For 16 films that contain oxygen, I calculated the electron affinity and ionisation energy with optB86b-vdW in VASP 6.6.1. The results are in the table below. For the structures themselves, I relied on an earlier relaxation with PBEsol.

| crystal | crystal structure | film | electron affinity (eV) | ionisation energy (eV) |
|---|---|---|---|---|
| MgO(001) | – | 10 Å, Mg at the surface | 1.9 | 5.43 |
| Sr2SO3(100) | – | 10 Å, S at the surface | 3.5 | 5.30 |
| ZrSiO4(101) | I4_1/a | 12.9 Å | 2.5 | 6.04 |
| HfO2(100) | Pca2_1 | 5.2 Å | 3.5 | 7.56 |
| MgZnO2(11-20) | P3m1 | 9.8 Å | 3.8 | 5.90 |
| NaAlO2(11-20) | R-3m | 8.6 Å | 2.2 | 5.14 |
| SrO2(100) | – | 10 Å, O at the surface | 2.0 | 4.19 |
| NbInO4(001) | P2/c | 7.7 Å | 4.1 | 6.74 |
| YNbO4(100) | P2_1 | 15.3 Å | 4.4 | 6.96 |
| TiO2(100) | P4_2/mnm | 4.6 Å | 4.9 | 8.17 |
| Mg3Ge2O5(001) | – | 10 Å, Ge at the surface | 3.4 | 5.18 |
| Ga2O3(0001) | R-3c | 4.5 Å | 4.0 | 6.37 |
| CuScO2(11-20) | P6_3/mmc | 8.0 Å | 2.3 | 4.41 |
| Ba2SO(11-20) | R-3m | 4.1 Å | 1.9 | 3.96 |
| YVO4(100) | I4_1/amd | 7.1 Å | 4.4 | 7.48 |
| Sr2SeO3(100) | – | 10 Å, Se at the surface | 3.8 | 5.13 |

Crystals with a higher ionisation energy tend, on the whole, to have a larger electron affinity as well. This does not hold for ZrSiO4(101) and Sr2SeO3(100). The ionisation energy of ZrSiO4(101) is higher, at 6.04 eV against 5.13 eV, but its electron affinity is smaller, at 2.5 eV against 3.8 eV. The ionisation energy is 5.14 eV for NaAlO2(11-20) and 5.13 eV for Sr2SeO3(100), practically the same. The electron affinity, by contrast, is 2.2 eV and 3.8 eV respectively.